This table covers 7 crystals that contain selenium. Their minimum optical phonon frequency, volume per atom, maximum zone-centre phonon frequency without LO shift and band gap were obtained from calculations with PBEsol in the unnamed plane-wave code.

| crystal | min. optical phonon at Γ (cm⁻¹) | volume per atom (Å³) | max. phonon at Γ, no LO shift (cm⁻¹) | band gap (eV) |
|---|---|---|---|---|
| Hg3SeS2 (P-3m1) | −102.4 | 21.08 | 211 | 0.00 |
| Zr2HfTiSe8 (I-42m) | −27.1 | 22.96 | 281 | 0.22 |
| Cd2SeS (Pmn2_1) | 34.1 | 26.35 | 282 | 0.70 |
| GeBi2Te2Se2 (R-3m) | 35.4 | 27.63 | 162 | 0.00 |
| Cu2GeSe3 (Imm2) | 51.7 | 21.16 | 263 | 0.00 |
| LiInSe2 (I-42d) | 58.0 | 25.81 | 351 | 1.60 |
| Gd2SeO2 (P-3m1) | 103.0 | 17.51 | 429 | 1.28 |

Where the band gap is larger, the maximum zone-centre phonon frequency without LO shift is usually higher too. Take LiInSe2 and Gd2SeO2. The band gap of LiInSe2 is larger, 1.60 eV against 1.28 eV, but its maximum zone-centre phonon frequency without LO shift, 351 cm⁻¹, is lower than that of Gd2SeO2, 429 cm⁻¹.

A negative entry in the phonon table stands for an imaginary frequency. Such a frequency means that the structure, in this form, is not stable.